The table lists minimum direct gaps for 13 crystals that contain oxygen, calculated with HSE06@PBE in GPAW 26.7.0. Structural relaxation was performed separately, with LDA. Unlike the other quantities, the mean atomic mass requires no calculation of the crystal. It is fixed by the formula. Whether each of these crystals can actually be made is not determined by such calculations. Some are known only on paper.

\begin{tabular}{lrrr}
\hline
crystal & structure & mean atomic mass (u) & minimum direct gap (eV) \\
\hline
Sr2ZrHfS2O4 & I4/m & 57 & 4.069 \\
HfSiN2O & Cc & 50 & 5.024 \\
MgZn2CdO4 & P3m1 & 41 & 2.040 \\
LiNbO3 & R3c & 30 & 5.508 \\
WMoO6 & P4mm & 47 & 1.839 \\
Mg2ZrSnO6 & P4/mmm & 35 & 2.525 \\
LuAlO3 & R32 & 50 & 6.697 \\
LiAlO2 & R-3m & 16 & 8.827 \\
MgZn3O4 & P3m1 & 36 & 3.088 \\
ZrSnPb2O6 & P4mm & 72 & 3.919 \\
Ca4P2O & I4/mmm & 34 & 2.433 \\
HfSnO4 & Cmmm & 60 & 4.371 \\
SnO2 & I4\_1/amd & 50 & 3.979 \\
\hline
\end{tabular}

Of all entries, LiAlO2 has the largest minimum direct gap, 8.827 eV, and WMoO6 the smallest, 1.839 eV. Mean atomic mass and minimum direct gap do not follow each other in any evident way here. The 3 crystals that contain magnesium have a mean minimum direct gap of 2.551 eV. The others have a mean of 4.667 eV.